# Crystals of two elements: bulk modulus, mean nearest-neighbour distance and transverse speed of sound

Calculations with PBEsol in VASP gave the bulk modulus, mean nearest-neighbour distance and transverse speed of sound shown here for 16 crystals of two elements. Unlike the other quantities, the mean atomic mass requires no calculation beyond the formula.

| crystal | structure | bulk modulus (GPa) | mean atomic mass (u) | mean nearest-neighbour distance (Å) | transverse speed of sound (km/s) |
|---|---|---|---|---|---|
| Mn2B | I4/mcm | 346.29 | 40.2 | 2.106 | 4.938 |
| Si5C | P3m1 | 102.21 | 25.4 | 2.124 | 4.726 |
| MoN | WC type | 378.88 | 55.0 | 2.167 | 4.498 |
| Be5Au | F-43m | 146.15 | 40.3 | 2.268 | 4.180 |
| AlCo | P2_13 | 178.56 | 43.0 | 2.361 | 3.885 |
| Y2O3 | R-3c | 147.01 | 45.2 | 2.223 | 3.510 |
| LiSc | CsCl type | 37.94 | 25.9 | 2.988 | 3.126 |
| TiIn | P4/mmm | 109.12 | 81.3 | 2.961 | 2.911 |
| SrP | P-62m | 48.79 | 59.3 | 2.668 | 2.812 |
| HfCo3 | Cu3Au type | 203.27 | 88.8 | 2.592 | 2.646 |
| NiCu7 | Fm-3m | 173.32 | 62.9 | 2.511 | 2.623 |
| NbPt3 | Cu3Au type | 281.08 | 169.5 | 2.793 | 2.218 |
| NbV3 | Fm-3m | 189.29 | 61.4 | 2.638 | 2.006 |
| YAg2 | P6/mmm | 76.80 | 101.5 | 2.864 | 1.711 |
| Ag2S | Cmcm | 33.07 | 82.6 | 2.417 | 1.160 |
| PtPb2 | fluorite | 83.44 | 203.2 | 2.905 | 1.091 |

PtPb2 has the lowest transverse speed of sound in the table, at 1.091 km/s. The highest transverse speed of sound, 4.938 km/s, is found for Mn2B. The table shows a tendency for the transverse speed of sound to be lower in crystals whose mean atomic mass is higher. The tendency does not hold in every case. Compare MoN and LiSc: the former has the higher mean atomic mass (55.0 u against 25.9 u), but its transverse speed of sound is higher (4.498 km/s against 3.126 km/s). Si5C and LiSc have nearly the same mean atomic mass (25.4 u and 25.9 u), but their transverse speed of sound differs clearly: 4.726 km/s and 3.126 km/s.